**Substitution energy and distance to the site's neighbours of aluminium-doped crystals that contain germanium**

Below are the substitution energy and distance to the site's neighbours of 9 aluminium-doped crystals that contain germanium. They were calculated with PBEsol. The program was VASP.

```
crystal      crystal structure                      defect  substitution energy (eV)  mean distance to neighbours (Å)
SiGe5N8                    I-4  Al-doped, cell of 28 atoms                    -1.263                            1.865
Ti3Co3SiGe2                P-6  Al-doped, cell of 27 atoms                     0.550                            2.490
V3Ge                     Pm-3n  Al-doped, cell of 32 atoms                     1.061                            2.651
W3Si5Ge                     Cm  Al-doped, cell of 27 atoms                     0.212                            2.646
SiGe               zinc blende  Al-doped, cell of 32 atoms                     0.344                            2.447
TaSi3Ge2C2                  Cm  Al-doped, cell of 24 atoms                     0.129                            1.940
Si2GeSnC2                 P3m1  Al-doped, cell of 24 atoms                    -0.953                            2.131
Ge2Sb2Te5                   Cm  Al-doped, cell of 36 atoms                    -0.410                            2.867
Si2GeN4                 P2_1/m  Al-doped, cell of 28 atoms                    -1.012                            1.839
```

No crystal in the table has a distance to the site's neighbours above that of Al-doped Ge2Sb2Te5, which is 2.867 Å. None has a distance to the site's neighbours below that of Al-doped Si2GeN4, which is 1.839 Å. Crystals with a higher substitution energy mostly have a larger distance to the site's neighbours as well. Compare Al-doped Ti3Co3SiGe2 with Al-doped Ge2Sb2Te5. The substitution energy is higher for Al-doped Ti3Co3SiGe2 (0.550 eV against -0.410 eV). The distance to the site's neighbours is smaller for Al-doped Ti3Co3SiGe2 (2.490 Å against 2.867 Å). This runs against the tendency. All defects here carry no charge. The energies refer to exchanging atoms with the pure elements.